# Calculated net spin moment per atom and layer spacing for sheets that contain chromium

Below are the net spin moment per atom and layer spacing of 17 sheets that contain chromium. All values were calculated with rev-vdW-DF2 in VASP 6.6.1.

| crystal | form | net moment per atom (μB) | layer spacing (Å) |
|---|---|---|---|
| CrAlCl2O2 | 2 layers | 0.50 | 7.798 |
| Cr2Cl3F3 | 2 layers | 0.75 | 5.208 |
| Cr2TeSe2 | turned 180°, Te over Cr | 1.21 | 9.319 |
| CrCuTe2 | 3 layers | 0.75 | 6.069 |
| CrAsBr | 2 layers | 0.67 | 5.754 |
| CrPI | parallel, P over a hollow | 0.67 | 6.130 |
| Cr3AlCl4O4 | 2 layers | 0.75 | 7.771 |
| CrPCl | 4 layers | 0.67 | 5.536 |
| CrCoS2Br2 | 2 layers | 0.50 | 7.971 |
| TaCrSe4 | 2 layers | 0.44 | 6.246 |
| CrSbS3 | 3 layers | 0.60 | 9.145 |
| TiCrCl6 | 2 layers | 0.50 | 5.809 |
| HfCrTe2S2 | 2 layers | 0.41 | 6.377 |
| CrTe2 | 5 layers | 0.81 | 6.104 |
| CrTeSe | 2 layers | 0.79 | 6.202 |
| CrSiTe3 | 2 layers | 0.60 | 6.845 |
| VCrCl2O2 | 2 layers | 0.83 | 7.780 |

The net spin moment per atom does not follow the layer spacing in any clear way for these crystals. The largest layer spacing belongs to Cr2TeSe2, at 9.319 Å, while Cr2Cl3F3 has the smallest, at 5.208 Å. The layer spacing is almost equal for TaCrSe4 and CrTeSe, at 6.246 Å and 6.202 Å, while the net spin moment per atom differs clearly, at 0.44 μB and 0.79 μB.